Crystals of space group Cm: longitudinal speed of sound and bulk modulus

The following table contains calculated longitudinal speed of sound and bulk modulus for 18 crystals of space group Cm. The calculations used MACE-MPA-0+D3(BJ) as implemented in MACE.

```
crystal         longitudinal speed of sound (km/s)  bulk modulus (GPa)
Bi5SbTe4S5                                   2.807                  34
In3Sb3Te4SeS4                                2.838                  32
HgCdTe2                                      2.850                  39
HgCdSe2                                      2.936                  43
MgCd2HgTe4                                   3.069                  39
MgZnCd2Te4                                   3.366                  41
AlGaIn8Sb10                                  3.592                  47
AlGa3In2Sb5As                                3.956                  53
AlGa3In2Sb2As4                               4.237                  59
Al3In3Sb3As2P                                4.294                  59
Y4S5O                                        5.128                  75
Mg3Zn2CdO6                                   6.082                 120
Zr5HfN6O3                                    6.593                 204
Y2Al3GaN6                                    7.090                 151
Al4Ga4PN7                                    7.515                 145
Sc2SiGeO7                                    7.757                 148
Ti3VO8                                       7.967                 163
Mg2TiSiO6                                    8.205                 165
```

The highest and lowest values of the bulk modulus are those of Zr5HfN6O3 (204 GPa) and In3Sb3Te4SeS4 (32 GPa). The longitudinal speed of sound and the bulk modulus tend to increase together across the table. Contrary to this tendency, the bulk modulus of Sc2SiGeO7 (148 GPa) is lower than that of Zr5HfN6O3 (204 GPa), even though the longitudinal speed of sound of Sc2SiGeO7 (7.757 km/s) is higher than that of Zr5HfN6O3 (6.593 km/s). The mean bulk modulus is 167 GPa for the 3 crystals that contain nitrogen and 74 GPa for the rest.